I ran MACE-MPA-0 calculations in MACE 0.3.16 on 13 crystals that contain sulfur, and the table below collects their density and volume per atom. I took the mean atomic mass from the formula, not from the calculations.

| crystal | structure | density (g/cm³) | mean atomic mass (u) | volume per atom (Å³) |
|---|---|---|---|---|
| Ta3Se3S | Cm | 10.093 | 116 | 19.081 |
| Pb6TeSe2S3 | P4/mmm | 7.541 | 135 | 29.819 |
| Pb8SeS7 | P2/m | 7.367 | 123 | 27.626 |
| Sn7Se5S2 | R-3m | 5.681 | 92 | 26.933 |
| LaS | NiAs type | 5.454 | 85 | 26.026 |
| MgPbS2 | Pmmn | 5.440 | 74 | 22.561 |
| CuS | R3m | 4.387 | 48 | 18.095 |
| Zn3CdS4 | Amm2 | 4.190 | 55 | 21.638 |
| SO3 | R-3c | 4.059 | 20 | 8.188 |
| GaInCdS4 | P222 | 3.984 | 61 | 25.317 |
| In2S3 | Cc | 3.977 | 65 | 27.206 |
| Li2ScSbS4 | C2/m | 3.303 | 39 | 19.407 |
| Ca3SiS | P3m1 | 2.055 | 36 | 29.147 |

The highest density in the table belongs to Ta3Se3S, at 10.093 g/cm³, and the lowest to Ca3SiS, at 2.055 g/cm³. As a rule, the mean atomic mass is higher where the density is higher, with some exceptions. Compare CuS with In2S3: CuS has the higher density (4.387 g/cm³ versus 3.977 g/cm³), but a mean atomic mass (48 u) that is lower than that of In2S3 (65 u). Why is In2S3 less dense than CuS when its atoms are heavier? Its volume per atom is 27.206 Å³, against 18.095 Å³ for CuS, and that larger volume is enough to outweigh the higher mass. A second exception: SO3 has the higher density (4.059 g/cm³ against 3.303 g/cm³ for Li2ScSbS4), yet its mean atomic mass is lower (20 u against 39 u). The volume per atom explains the result. For Li2ScSbS4 it is 19.407 Å³, for SO3 8.188 Å³, and this larger volume outweighs the heavier atoms of Li2ScSbS4, making Li2ScSbS4 the less dense of the two. For the 4 entries that contain selenium, the mean density comes to 7.671 g/cm³. For the others it is 4.094 g/cm³.